The following table gathers 7 crystals of space group Pnma, together with their volume per atom and density as calculated at the PBE level in VASP. The mean atomic mass is included for comparison. It follows from the formula rather than from any calculation.

```
crystal  volume per atom (Å³)  mean atomic mass (u)  density (g/cm³)
SnSe                     28.2                 98.84             5.81
PbF2                     16.9                 81.73             8.04
PbHBrO                   19.8                 76.03             6.37
RhSi                     13.9                 65.50             7.82
PN                       10.2                 22.49             3.66
AlN                      12.1                 20.49             2.82
Be2S                     15.1                 16.69             1.84
```

The volume per atom ranges from 10.2 Å³ for PN up to 28.2 Å³ for SnSe. Crystals with a higher mean atomic mass tend to have a larger volume per atom as well. Not every pair follows the trend. Compare PN and Be2S: the mean atomic mass is 22.49 u for PN and 16.69 u for Be2S, while the volume per atom is 10.2 Å³ and 15.1 Å³, so here the volume per atom is smaller for the crystal whose mean atomic mass is higher.